### Sheets that contain tellurium: calculated work function and density of states near the Fermi level

In a series of VASP calculations with r2SCAN, the work function and density of states near the Fermi level were determined for 7 sheets that contain tellurium, and the table summarizes the outcome. All calculations start from crystal structures that had been relaxed beforehand with r2SCAN+D3(BJ).

| crystal | form | work function (eV) | DOS within 0.2 eV of the Fermi level (states/eV per atom) |
|---|---|---|---|
| PtTe | single layer | 4.721 | 0.512 |
| TiTe2 | 5 layers | 4.974 | 0.412 |
| In2Te3 | 2 layers | 5.504 | 0.315 |
| SnTeS | 2 layers | 5.016 | 0.254 |
| HfTe2 | 2 layers | 4.813 | 0.168 |
| WTe2 | single layer | 4.614 | 0.132 |
| ZrHfTe2Se2 | single layer | 4.998 | 0.107 |

Comparing the density of states near the Fermi level with the work function, we find no consistent pattern in these data. The work function spans a range from 4.614 eV for WTe2 up to 5.504 eV for In2Te3.